The table below gives calculated band gaps for 9 crystals of space group C2/m that contain oxygen, obtained with LDA as implemented in GPAW. All structures were relaxed with r2SCAN in an earlier step, and were not relaxed again for these calculations. Please note that the mean atomic mass is fixed by the formula alone and is not one of the calculated quantities.

```
crystal     band gap (eV)  mean atomic mass (u)
Hf5N5O2              0.00                    83
Sc2Sn2O7             2.77                    40
Co3PdPt2O6           0.00                    64
Sc2Ge2O7             4.31                    32
HfSi3O8              3.30                    33
Si3SnO8              3.47                    28
Sn2OF5               1.99                    44
MgZnSiO4             3.33                    26
SiGe3O8              2.29                    31
```

- Splitting the table, the 4 crystals that contain silicon average 3.10 eV in band gap, and the remainder 1.81 eV.
- There is a broad tendency for a higher mean atomic mass to go with a smaller band gap.
- The trend does not hold for Sc2Ge2O7 and MgZnSiO4. Although Sc2Ge2O7 has the higher mean atomic mass of the two (32 u versus 26 u), its band gap of 4.31 eV is larger than that of MgZnSiO4 (3.33 eV).